### Calculated volume per atom and density for crystals of space group P-43m

Take 12 crystals of space group P-43m. Their volume per atom and density were worked out with RPBE+D3 in VASP 6.6.1, and that is what the table shows. Keep in mind that the mean atomic mass is fixed by the formula and isn't calculated.

| crystal | mean atomic mass (u) | volume per atom (Å³) | density (g/cm³) |
|---|---|---|---|
| Cd3HgS4 | 83 | 25.79 | 5.36 |
| InB3As4 | 56 | 17.41 | 5.33 |
| In4SbAs3 | 101 | 30.96 | 5.40 |
| In4Sb3As | 112 | 34.30 | 5.44 |
| Cd3HgTe4 | 131 | 35.89 | 6.06 |
| AlB3As4 | 45 | 16.22 | 4.59 |
| InB3N4 | 25 | 8.14 | 5.18 |
| InB3P4 | 34 | 14.86 | 3.79 |
| Hg4SeS3 | 122 | 27.24 | 7.45 |
| Hg4Se3S | 134 | 29.15 | 7.63 |
| Cd3HgSe4 | 107 | 29.48 | 6.01 |
| InB3Sb4 | 79 | 22.40 | 5.88 |

If you run down the column, Cd3HgTe4 has the largest volume per atom at 35.89 Å³, and InB3N4 has the smallest at 8.14 Å³. There is a tendency here: where the mean atomic mass is higher, the volume per atom is usually larger too. An exception is Hg4SeS3: its mean atomic mass is higher than that of In4SbAs3 (122 u against 101 u), yet its volume per atom is smaller (27.24 Å³ against 30.96 Å³). Another exception shows up when you put Hg4Se3S next to In4Sb3As. The mean atomic mass of Hg4Se3S is higher, 134 u to 112 u, while its volume per atom is smaller, 29.15 Å³ to 34.30 Å³.